This table holds calculated net spin moments per atom for 12 crystals that contain tellurium. I ran the calculations in GPAW 26.7.0 at the LDA level. The structures used here were relaxed beforehand with rev-vdW-DF2. The mean atomic mass is listed for reference and follows from the formula alone.

```
crystal      structure  net moment per atom (μB)  mean atomic mass (u)
VMoTeSe3          P3m1                      0.10                  85.2
Mn2TeSeS2         P2/m                      0.87                  63.4
MnGa2GeTe5        P3m1                      0.38                 100.6
VTe2          P6_3/mmc                      0.27                 102.0
MnFeTeSe          Pmm2                      0.88                  79.3
Mn4Te3Se          P4mm                      0.00                  85.2
ReWTe2Se2         P3m1                      0.00                 130.5
InFeTeSe          P3m1                      0.51                  94.3
Mn2Ge2TeSe3         Pm                      1.18                  77.5
ReWTe4           P-3m1                      0.00                 146.7
VW3Te4Se4         P3m1                      0.06                 119.1
Re3WTe6Se2        P3m1                      0.00                 138.8
```

As a rule, the net spin moment per atom falls as the mean atomic mass rises in this table, though not in every case. One deviation concerns VTe2 and Mn4Te3Se: with 102.0 u against 85.2 u, VTe2 has the higher mean atomic mass, yet its net spin moment per atom, 0.27 μB, is larger than the 0.00 μB of Mn4Te3Se.

MnGa2GeTe5 and VMoTeSe3 also go against the tendency: MnGa2GeTe5 has the higher mean atomic mass (100.6 u against 85.2 u), yet its net spin moment per atom is larger than that of VMoTeSe3 (0.38 μB against 0.10 μB). I split the table into the 5 crystals that contain manganese and the others. The mean net spin moment per atom is 0.66 μB for the first group and 0.13 μB for the second.